## Results for films with (110) faces: electron affinity and surface energy

The following table contains calculated electron affinity and surface energy for 6 films with (110) faces. The calculations were done with PBE+D3(BJ) in VASP 6.6.1.

<table>
<tr><th>crystal</th><th>crystal structure</th><th>film</th><th>electron affinity (eV)</th><th>surface energy (J/m²)</th></tr>
<tr><td>AlN(110)</td><td>rock salt</td><td>5.7 Å</td><td>3.79</td><td>3.7</td></tr>
<tr><td>GaAs(110)</td><td>zinc blende</td><td>10.1 Å</td><td>4.11</td><td>0.8</td></tr>
<tr><td>AlSb(110)</td><td>zinc blende</td><td>19.5 Å</td><td>4.18</td><td>0.8</td></tr>
<tr><td>ZnS(110)</td><td>zinc blende</td><td>11.4 Å</td><td>3.65</td><td>0.7</td></tr>
<tr><td>LiCl(110)</td><td>rock salt</td><td>10.7 Å</td><td>1.56</td><td>0.5</td></tr>
<tr><td>ZnTe(110)</td><td>zinc blende</td><td>10.9 Å</td><td>3.41</td><td>0.5</td></tr>
</table>

Crystals with a higher surface energy tend to have a larger electron affinity as well, although the trend is not without exceptions. The tendency does not hold for AlN(110) and AlSb(110). The surface energy of AlN(110) is higher (3.7 J/m², against 0.8 J/m² for AlSb(110)). Its electron affinity is smaller (3.79 eV, against 4.18 eV).